Below are the transverse speed of sound and Poisson's ratio of 13 crystals of space group R3. All values were calculated with MACE-MPA-0 using MACE.

```
crystal,transverse speed of sound (km/s),Poisson's ratio
LaRu2SbO6,2.18,0.38
ScAl2InSe6,2.20,0.32
Os4GeSn3,2.27,0.31
Sc2FeBiO6,3.13,0.34
ScAl2InS6,3.15,0.32
Ru4Si3Sn,3.24,0.26
MgHfZnSiO6,3.32,0.30
LaSc2GaO6,3.42,0.31
HfZn2GeO6,3.43,0.28
GaFe3O6,3.45,0.32
Mg2HfSnO6,3.47,0.28
YAl2GaO6,4.03,0.30
Mg4SiGeSn2O12,4.52,0.26
```

The table shows a tendency for a higher transverse speed of sound to go along with a lower Poisson's ratio. Compared with Ru4Si3Sn, GaFe3O6 has the higher transverse speed of sound (3.45 km/s against 3.24 km/s), yet its Poisson's ratio, at 0.32 against 0.26, is higher.

Averaged over the 9 crystals that contain oxygen, the transverse speed of sound is 3.44 km/s. For the rest it is 2.71 km/s. With 4.52 km/s, Mg4SiGeSn2O12 has the highest transverse speed of sound listed, while LaRu2SbO6 has the lowest at 2.18 km/s.